**Crystals of three elements: band gap, formation energy and effective hole mass**

We calculated band gap, formation energy and effective hole mass for 7 crystals of three elements with PBEsol, using CP2K 2026.2, and put the results in the table below. The mean atomic mass is fixed by the formula alone and isn't an output of the calculations.

\begin{tabular}{lrrrrr}
\hline
crystal & structure & band gap (eV) & formation energy (eV/atom) & hole mass (mₑ) & mean atomic mass (u) \\
\hline
Sr3SnTe4 & Pm-3m & 0.6 & -1.319 & 0.08 & 111.5 \\
Zn5Te4Se & R3m & 0.6 & -0.427 & 0.18 & 91.6 \\
CsNbO3 & P4mm & 1.5 & -2.495 & 1.58 & 54.8 \\
HfGeO4 & P2\_1/c & 2.3 & -2.599 & 1.73 & 52.5 \\
ZrSnO3 & P4mm & 1.4 & -2.493 & 0.48 & 51.6 \\
AlGa4P5 & I-4 & 1.5 & -0.476 & 0.23 & 46.1 \\
LiCrS2 & C2/m & 0.9 & -1.125 & 1.58 & 30.8 \\
\hline
\end{tabular}

Roughly speaking, crystals with a larger effective hole mass tend to have a larger band gap too. It doesn't hold for LiCrS2 compared with AlGa4P5. Its effective hole mass is larger (1.58 mₑ against 0.23 mₑ), yet its band gap, at 0.9 eV, is smaller than that of AlGa4P5, at 1.5 eV. If you split off the 3 crystals that contain oxygen, their average band gap is 1.7 eV, compared with 0.9 eV for the others.